The table lists minimum direct gap and electron affinity for 6 films that contain yttrium. All values were calculated with r2SCAN+D3(BJ)-ATM in the unnamed plane-wave code.

```
crystal        crystal structure                    film  minimum direct gap (eV)  electron affinity (eV)
LaYO3(11-20)               P-3m1                   5.6 Å                     2.99                     1.1
Y2O3(11-20)                P-3m1                   5.5 Å                     2.76                     1.3
YScInN3(010)                Imm2                   7.1 Å                     1.81                     2.3
YSc4AlN6(110)                  –  9 Å, Al at the surface                     0.68                     3.4
YSc2N3(110)                    –   9 Å, Y at the surface                     0.42                     2.8
Y2ScInN4(010)               C2/m                   5.0 Å                     0.40                     3.0
```

The trend is negative. A larger electron affinity usually comes with a smaller minimum direct gap. YSc4AlN6(110) goes against this trend. Its electron affinity is larger than that of YSc2N3(110), 3.4 eV against 2.8 eV. Yet its minimum direct gap is larger, 0.68 eV against 0.42 eV. For minimum direct gap, LaYO3(11-20) leads with 2.99 eV. Y2ScInN4(010) comes last with 0.40 eV.